**Exercise: transverse speed of sound and birefringence across crystals that contain arsenic**

Here 8 crystals that contain arsenic are compared by their transverse speed of sound and birefringence, each value calculated with PBE as implemented in VASP 6.6.1. Whether every one of these crystals can actually be made is not shown by such calculations. Some exist only on paper.

| crystal | transverse speed of sound (km/s) | birefringence, extraordinary less ordinary index |
|---|---|---|
| Al5As3P2 (R3m) | 3.7 | −0.0047 |
| Y2Mg3As4 (P-43m) | 2.1 | 0.0000 |
| Li4Zn4AsP3 (P-43m) | 3.5 | 0.0000 |
| LaScAs2O8 (I-4m2) | 2.9 | 0.1691 |
| Al4AsP3 (P-43m) | 4.1 | 0.0000 |
| Y2AsPO8 (I-4m2) | 3.5 | 0.1285 |
| AlAs (zinc blende) | 3.3 | 0.0000 |
| Li2NbAsO6 (R3) | 2.9 | −0.4153 |

No clear connection between transverse speed of sound and birefringence can be read from these values. Of all entries, LaScAs2O8 shows the highest birefringence (0.1691), while Li2NbAsO6 shows the lowest (-0.4153).